## Calculated volume per atom and density for crystals of three elements

Below are 8 crystals of three elements. Their volume per atom and density come from calculations with TM, run in VASP. Keep in mind that the mean atomic mass is fixed by the formula. It is not an outcome of the calculations.

```
crystal   structure  mean atomic mass (u)  volume per atom (Å³)  density (g/cm³)
Rb2WCl6       Fm-3m                  63.1                  26.1            4.019
CeSnO4         R-3m                  53.8                  12.3            7.267
NiPdO2         R-3m                  49.3                  10.6            7.710
SrNi2O6       P-31m                  33.4                  12.3            4.519
Nb2NiPt        Pmm2                 109.9                  15.1           12.079
CaAg2Ge2     I4/mmm                  80.2                  19.8            6.719
ZrSiO4     I4_1/amd                  30.6                  11.0            4.605
SrReF6         R-3m                  48.5                  13.4            6.015
```

The largest volume per atom in this set belongs to Rb2WCl6, and the smallest volume per atom belongs to NiPdO2. Their values are 26.1 Å³ and 10.6 Å³. On the whole, a higher mean atomic mass goes with a larger volume per atom in this table. A few crystals may not follow this. Not every pair fits. Compare NiPdO2 (mean atomic mass 49.3 u, volume per atom 10.6 Å³) with SrNi2O6 (mean atomic mass 33.4 u, volume per atom 12.3 Å³). The mean atomic mass is higher for NiPdO2, and yet the volume per atom is smaller. Averaged over the 4 crystals that contain oxygen, the volume per atom is 11.6 Å³. Averaged over all other crystals, it is 18.6 Å³.